# Young's modulus and lattice parameter c of crystals of the WC type

Below are 18 crystals of the WC type. For each, Young's modulus and lattice parameter c were calculated with PBEsol, using VASP.

| crystal | Young's modulus (GPa) | c (Å) |
|---|---|---|
| LaY | 44 | 5.807 |
| LiMg | 25 | 5.032 |
| AlAg | 98 | 4.375 |
| IrRu | 466 | 4.310 |
| CuPt | 221 | 4.286 |
| CuRh | 211 | 4.261 |
| MgPt | 116 | 4.221 |
| AlCu | 138 | 4.034 |
| ZrSe | 200 | 3.602 |
| HfSe | 213 | 3.592 |
| ZrS | 235 | 3.428 |
| InP | 69 | 3.407 |
| NbP | 301 | 3.320 |
| NbC | 282 | 2.858 |
| WC | 714 | 2.831 |
| MoC | 630 | 2.807 |
| TiN | 419 | 2.675 |
| CrC | 641 | 2.602 |

WC has the highest Young's modulus in the table, 714 GPa. The lowest Young's modulus belongs to LiMg, with 25 GPa. Crystals with a larger lattice parameter c mostly have a lower Young's modulus. IrRu and InP break the trend. The lattice parameter c is larger for IrRu (4.310 Å) than for InP (3.407 Å). The Young's modulus is higher for IrRu (466 GPa) than for InP (69 GPa). For NbC and WC, the lattice parameter c is close: 2.858 Å and 2.831 Å. The Young's modulus, however, is 282 GPa for NbC and 714 GPa for WC. Of the crystals in the table, 4 contain carbon. Mean Young's modulus of this group: 567 GPa. Mean Young's modulus of the others: 197 GPa. Series with one element moving down a group: CrC 641 GPa, MoC 630 GPa, WC 714 GPa. The Young's modulus does not change in one direction throughout.